The density, lattice parameter c and mean nearest-neighbour distance given here for 6 crystals of space group P4bm come from PET-MAD-S 1.6 calculations in UPET 0.3.1. Mean atomic masses follow from the formulas, not from the calculations.

| crystal | density (g/cm³) | c (Å) | mean nearest-neighbour distance (Å) | mean atomic mass (u) |
|---|---|---|---|---|
| In3Si6N11 | 4.796 | 4.862 | 1.80 | 33.4 |
| Ba2ZrSi2O8 | 4.587 | 5.175 | 1.82 | 42.3 |
| Ba2TiSi2O8 | 4.403 | 5.245 | 1.79 | 39.0 |
| Y3Si6N11 | 4.130 | 4.841 | 1.81 | 29.5 |
| Sc3Si6N11 | 3.351 | 4.812 | 1.78 | 22.9 |
| Na3V6N11 | 3.094 | 5.094 | 1.91 | 26.4 |

Of these crystals, Ba2TiSi2O8 has the largest lattice parameter c, at 5.245 Å, and Sc3Si6N11 the smallest lattice parameter c, at 4.812 Å. Where the lattice parameter c is larger, the mean atomic mass is mostly higher as well. The tendency fails for Ba2TiSi2O8 compared with Ba2ZrSi2O8: lattice parameter c 5.245 Å against 5.175 Å, yet mean atomic mass 39.0 u against 42.3 u, so its mean atomic mass is lower despite its larger lattice parameter c.